We calculated the maximum shift of a host atom and outward shift of the neighbours of 20 point defects in crystals that contain nitrogen using MACE-MPA-0 as implemented in MACE, and the results are collected in the following table.

| crystal | crystal structure | defect | max. shift of a host atom (Å) | mean outward shift of neighbours (Å) |
|---|---|---|---|---|
| Al2PN | P3m1 | P-on-Al antisite (3-fold site), cell of 36 atoms | 0.596 | 0.487 |
| ScInN2 | P4/mmm | N-on-In antisite, cell of 32 atoms | 0.493 | 0.015 |
| ZrWN2 | P-6 | W vacancy (site 3 of 3), cell of 35 atoms | 0.265 | -0.011 |
| Sr2BBrN2 | R-3m | N vacancy, cell of 23 atoms | 0.158 | -0.139 |
| Al2Ga3InN6 | Cm | N vacancy (next to 1 Al and 3 Ga), cell of 23 atoms | 0.114 | -0.061 |
| Ti2NbN3 | C2/m | Nb vacancy, cell of 23 atoms | 0.152 | 0.012 |
| Li2MnN2 | P-3m1 | Mn vacancy, cell of 44 atoms | 0.390 | 0.171 |
| MgGeN2 | P3m1 | Ge-on-Mg antisite, +1.6% biaxial strain in the (0001) plane, cell of 36 atoms | 0.208 | -0.159 |
| ZrTi2N3 | I4/mmm | Ti-on-Zr antisite, cell of 30 atoms | 0.072 | -0.071 |
| Al2GaN3 | Immm | N vacancy (site 2 of 2), cell of 29 atoms | 0.395 | -0.055 |
| Zr3Hf3CN5 | P2/m | N vacancy (site 3 of 3), cell of 23 atoms | 0.041 | 0.024 |
| HfN | rock salt | N vacancy, cell of 31 atoms | 0.023 | 0.023 |
| AlGa2N3 | P3m1 | Ga vacancy (site 4 of 4), cell of 47 atoms | 0.336 | 0.140 |
| HfTiN2 | C2 | Hf vacancy (site 3 of 3), cell of 35 atoms | 0.149 | 0.051 |
| ZrTiN2 | C2/m | Ti vacancy (site 1 of 2), cell of 23 atoms | 0.125 | 0.124 |
| Hf4TiCN4 | R3m | N vacancy (site 1 of 4), cell of 29 atoms | 0.123 | 0.074 |
| Ge3Sn3N8 | R3 | N vacancy (next to 3 Sn), cell of 27 atoms | 0.236 | -0.235 |
| InN | rock salt | N vacancy, cell of 31 atoms | 0.022 | 0.022 |
| AlBN2 | P3m1 | B vacancy, −1% biaxial strain in the (0001) plane, cell of 35 atoms | 0.387 | 0.313 |
| Y2ScInN4 | C2/m | In vacancy, cell of 31 atoms | 0.157 | 0.145 |

The outward shift of the neighbours ranges from -0.235 Å for the N vacancy in Ge3Sn3N8 to 0.487 Å for the P-on-Al antisite in Al2PN. In this set of crystals, knowing the maximum shift of a host atom gives little indication of the outward shift of the neighbours.